Density of states near the Fermi level and work function computed for a set of films that contain platinum

This table collects calculated density of states near the Fermi level and work function for 7 films that contain platinum, obtained with PW91 in VASP 6.6.1. Structure relaxation had been done separately with PBEsol.

```
crystal	crystal structure	film	DOS within 0.2 eV of the Fermi level (states/eV per atom)	work function (eV)
HfPtGe2(100)	Pmn2_1	7.6 Å	0.554	4.39
Pt4Si3Ge(100)	–	11 Å, Ge at the surface	0.316	4.79
NiPtSiGe(100)	Pmn2_1	7.0 Å	0.465	4.81
PdPtSiGe(100)	Pmn2_1	3.6 Å	0.558	4.82
Fe3Pt(111)	Cu3Au type	10.6 Å	1.285	4.96
ZnPt3(111)	Cu3Au type	4.5 Å	1.056	5.32
AuPt3(001)	C2/c	4.6 Å	1.421	5.71
```

As a tendency, the density of states near the Fermi level increases with the work function. Pt4Si3Ge(100) and HfPtGe2(100) are one exception to this tendency: Pt4Si3Ge(100) has the larger work function (4.79 eV against 4.39 eV), yet its density of states near the Fermi level is lower (0.316 states/eV per atom against 0.554 states/eV per atom).